The table below lists the shear modulus, volume per atom and Grüneisen parameter of 13 crystals that contain palladium, all calculated with PET-OMAD-S in UPET.

```
crystal	structure	shear modulus (GPa)	volume per atom (Å³)	Grüneisen parameter at 300 K
CsRbPdC2	P3m1	14.0	27.038	1.087
PdS	P4_2/mmc	17.9	18.347	1.198
BaPd	Cmcm	13.9	29.143	1.360
HfPdSn	half-Heusler	52.0	20.651	1.579
CaPd5	P6/mmm	59.9	17.496	1.811
BePd	CsCl type	66.6	10.956	1.912
LiSc3Pd4	Im-3m	28.6	16.471	2.015
PdPtSi	half-Heusler	40.6	15.090	2.118
Cu3Pd	Cu3Au type	55.7	12.207	2.143
GaPd	P2_13	50.5	14.509	2.236
SrCaPd4P4	Cmmm	52.6	16.723	2.275
TaPdSi	Pnma	77.1	14.697	2.446
Pd3Rh	Cu3Au type	71.3	14.269	2.466
```

The Grüneisen parameter runs against the volume per atom here. In most pairs of crystals, the one with the larger volume per atom has the smaller Grüneisen parameter. Not every pair follows this pattern. Compare SrCaPd4P4 and BePd: SrCaPd4P4 has the larger volume per atom, 16.723 Å³ to 10.956 Å³, and still its Grüneisen parameter, 2.275, is larger than the 1.912 of BePd.